For 10 crystals with the wurtzite structure, the table gives the minimum direct gap and lattice parameter a obtained from PBE+D4 calculations in CP2K.

```
crystal,minimum direct gap (eV),a (Å)
AlN,4.293,3.10
BP,2.792,3.16
AlP,2.496,3.85
GaP,1.380,3.84
CuI,1.219,4.26
CdS,1.173,4.15
AlSb,1.032,4.34
CdTe,0.725,4.61
InP,0.607,4.17
CdSe,0.601,4.34
```

The minimum direct gap ranges from 0.601 eV for CdSe to 4.293 eV for AlN. Where the lattice parameter a is larger, the minimum direct gap is usually smaller. With a lattice parameter a of 4.34 Å, AlSb exceeds InP (4.17 Å) in this respect, yet the minimum direct gap of AlSb, 1.032 eV, is larger than that of InP, 0.607 eV.